# Lattice parameter a, density of states near the Fermi level and Young's modulus in a set of crystals with the bcc structure

For 6 crystals with the bcc structure, the lattice parameter a, density of states near the Fermi level and Young's modulus were calculated with r2SCAN using VASP, and the results are given below.

```
crystal   a (Å)  DOS within 0.2 eV of the Fermi level (states/eV per atom)  Young's modulus (GPa)
Ba       5.0610                                                       1.23                   14.8
Tl       3.9147                                                       0.46                   17.7
Sb       3.7730                                                       0.59                   70.1
As       3.3439                                                       0.51                   84.4
W        3.1556                                                       0.39                  413.1
Co       2.7986                                                       0.95                  267.9
```

Crystals with a larger lattice parameter a mostly have a lower Young's modulus. W and Co break the pattern. The lattice parameter a is 3.1556 Å for W and 2.7986 Å for Co, yet the Young's modulus of W, 413.1 GPa, is higher than the 267.9 GPa of Co. The Young's modulus of W, 413.1 GPa, is the highest value in the table, and that of Ba, 14.8 GPa, is the lowest.